We calculate the effective electron mass, lattice parameter c and density of 6 crystals of space group P-6 with PBEsol, running Quantum ESPRESSO, and collect the results in this table. Unlike the other columns, the mean atomic mass follows from the formula rather than from the calculations.

\begin{tabular}{lrrrr}
\hline
crystal & electron mass (mₑ) & c (Å) & density (g/cm³) & mean atomic mass (u) \\
\hline
Hf3Ge3N8 & 0.325 & 3.2528 & 7.037 & 61.8 \\
Ge3Sn3N8 & 0.164 & 3.2444 & 5.727 & 49.0 \\
Si3Ge3N8 & 0.367 & 2.9956 & 4.317 & 29.6 \\
LaYH6O6 & 0.545 & 3.6326 & 4.272 & 23.6 \\
BaSrH3NO6 & 2.678 & 3.6361 & 3.901 & 28.2 \\
BaSr2Cl6 & 0.573 & 4.4002 & 3.780 & 58.4 \\
\hline
\end{tabular}

The table's largest effective electron mass belongs to BaSrH3NO6 (2.678 mₑ), its smallest to Ge3Sn3N8 (0.164 mₑ). The effective electron mass and the density tend to move in opposite directions: a larger effective electron mass usually comes with a lower density. Compare Hf3Ge3N8 with Ge3Sn3N8: Hf3Ge3N8 has a larger effective electron mass (0.325 mₑ against 0.164 mₑ), and still its density is higher (7.037 g/cm³ against 5.727 g/cm³). Averaged over the 3 crystals that contain germanium, the effective electron mass comes to 0.285 mₑ. The other crystals give a mean of 1.265 mₑ.